Calculations with HSE06 in VASP give the minimum direct gap and ionisation energy of the 9 films that contain aluminium listed in the table below. A word on the structures: they were relaxed with r2SCAN before the calculations reported here.

```
crystal             crystal structure    film  minimum direct gap (eV)  ionisation energy (eV)
AlGa2Sb2As(11-20)                P3m1   8.5 Å                      1.7                   5.206
Al2GaInSb4(010)                    Cm   4.4 Å                      2.0                   5.403
Al2PN(11-20)                     P3m1   7.0 Å                      2.4                   5.759
Al4GaSb2As3(11-20)                R3m   4.2 Å                      2.5                   5.841
Al5As3P2(11-20)                   R3m   7.9 Å                      2.2                   5.965
AlAs(10-10)                  wurtzite   3.5 Å                      3.3                   6.156
AlP(110)                  zinc blende  17.4 Å                      2.3                   6.176
Al2In2P3N(11-20)                 P3m1   3.8 Å                      3.0                   6.192
Al4GaAsP4(11-20)                  R3m   3.9 Å                      3.0                   6.393
```

On the whole, the minimum direct gap is larger where the ionisation energy is higher. This is a tendency, not a strict law. One departure from the rule is found in Al5As3P2(11-20), whose ionisation energy of 5.965 eV is higher than the 5.759 eV of Al2PN(11-20), while its minimum direct gap of 2.2 eV is smaller than the 2.4 eV of Al2PN(11-20). Averaged over the 3 crystals that contain antimony, the minimum direct gap comes to 2.1 eV, compared with 2.7 eV for the rest. Of all the crystals in the table, AlAs(10-10) has the largest minimum direct gap, 3.3 eV, and AlGa2Sb2As(11-20) the smallest, 1.7 eV.